**Crystals that contain molybdenum, with calculated density, mean nearest-neighbour distance and formation energy**

Values of density, mean nearest-neighbour distance and formation energy for 15 crystals that contain molybdenum. They were calculated in VASP with SCAN. The calculations say nothing about whether all these crystals can be made. Several are hypothetical.

| crystal | density (g/cm³) | mean nearest-neighbour distance (Å) | formation energy (eV/atom) |
|---|---|---|---|
| CsVMo2O8 (P-3m1) | 3.8 | 1.902 | -2.372 |
| V2MoO8 (Cmm2) | 3.8 | 1.731 | -2.319 |
| CsInMo2O8 (P-3m1) | 3.9 | 1.909 | -2.193 |
| CsMo2BiO8 (P-3m1) | 4.2 | 1.927 | -2.044 |
| MoSiC2 (P6_3mc) | 5.3 | 1.926 | 0.269 |
| TiMoSi2 (Pmmm) | 5.8 | 2.551 | -0.334 |
| In6MoO12 (R-3) | 6.9 | 2.018 | -1.907 |
| TiVMoN3 (P3m1) | 7.0 | 2.082 | -1.126 |
| ZrMo3N4 (P2/m) | 8.6 | 2.181 | -0.755 |
| Al2Ru3Mo3 (R32) | 9.4 | 2.482 | -0.247 |
| WMoSi2Ge2 (P4mm) | 9.5 | 2.605 | -0.197 |
| HfMo3N4 (P2/m) | 10.5 | 2.185 | -0.774 |
| TaMo2N3 (R32) | 11.2 | 2.186 | -0.703 |
| Pt2WMo (P4/mmm) | 18.9 | 2.683 | -0.355 |
| PtIrWMo (Pmm2) | 19.1 | 2.710 | -0.436 |

For formation energy, the top value is 0.269 eV/atom, for MoSiC2. The bottom value is -2.372 eV/atom, for CsVMo2O8. The formation energy follows the mean nearest-neighbour distance in most cases. A larger mean nearest-neighbour distance tends to mean a higher formation energy. TaMo2N3 goes against this: its mean nearest-neighbour distance is larger than that of MoSiC2 (2.186 Å against 1.926 Å), yet its formation energy is lower (-0.703 eV/atom against 0.269 eV/atom). Split the table by whether the crystals contain oxygen. The 5 that do have a mean formation energy of -2.167 eV/atom. The others average -0.466 eV/atom.